Crystals that contain nitrogen, with band gaps

Listed: band gaps of 8 crystals that contain nitrogen, computed with PBEsol+D3(BJ) in GPAW. A separate LDA relaxation preceded these calculations. The mean atomic mass is not a calculated result. It follows from the formula.

| crystal | mean atomic mass (u) | band gap (eV) |
|---|---|---|
| Mg2SiGeN4 (Pc) | 25.67 | 3.5 |
| InAlN2 (P3m1) | 42.45 | 1.0 |
| Al2GaIn3N6 (P31m) | 46.02 | 0.9 |
| GaInN2 (P3m1) | 53.14 | 0.4 |
| Ga4Sb2PN (I-4) | 70.92 | 0.4 |
| AlGaSb4P3N3 (P3m1) | 59.89 | 0.0 |
| AlGaIn4P3N3 (P3m1) | 57.58 | 0.0 |
| Al2In2As3N (Pm) | 65.30 | 0.0 |

Averaged over the 5 crystals that contain gallium, the band gap is 0.3 eV. Over the remaining crystals it is 1.5 eV. Where the mean atomic mass is higher, the band gap is usually smaller. Against this trend, the band gap of Ga4Sb2PN (0.4 eV) is larger than that of AlGaIn4P3N3 (0.0 eV), even though the mean atomic mass of Ga4Sb2PN (70.92 u) is higher than that of AlGaIn4P3N3 (57.58 u). Calculations like these leave open whether all of the crystals can be made. Some of them are only known on paper.